Elastic constant C13 and bulk modulus of crystals that contain sulfur

For 17 crystals that contain sulfur, the elastic constant C13 and bulk modulus given below were obtained from PET-OMAD-S+D3(BJ) calculations performed with UPET.

```
crystal            C13 (GPa)  bulk modulus (GPa)
CdZnS2 (P3m1)          50.46               70.99
ZnHgS2 (P3m1)          52.29               69.91
Be2TeS (P-4m2)         50.53               80.51
MgBeHgS3 (P3m1)        50.98               68.08
Zn2Cd2TeS3 (P3m1)      44.41               62.01
Al2SeS (R3m)           12.28               37.94
Sb2S3 (R-3m)           34.75               47.47
WMoTe2S2 (P-6m2)       32.10               77.56
MgZn2SeS2 (I-4m2)      58.88               69.14
Al4Se3S (P3m1)         15.08               38.52
Cd4SeS3 (P3m1)         47.17               62.63
Be3CdSe3S (R3m)        51.40               76.54
InAs3Se3S3 (R3m)       31.55               51.14
Zn3Te2S (P3m1)         36.59               60.22
Mg4CdS5 (I-4m2)        54.76               60.50
Al2SeS (P-6m2)         13.34               38.42
Zn2BeSeS2 (I-4m2)      65.56               81.63
```

Crystals with a higher elastic constant C13 tend to have a higher bulk modulus as well. One departure from the trend involves Mg4CdS5 and WMoTe2S2: Mg4CdS5 has the higher elastic constant C13 of the two (54.76 GPa versus 32.10 GPa) but the lower bulk modulus (60.50 GPa versus 77.56 GPa).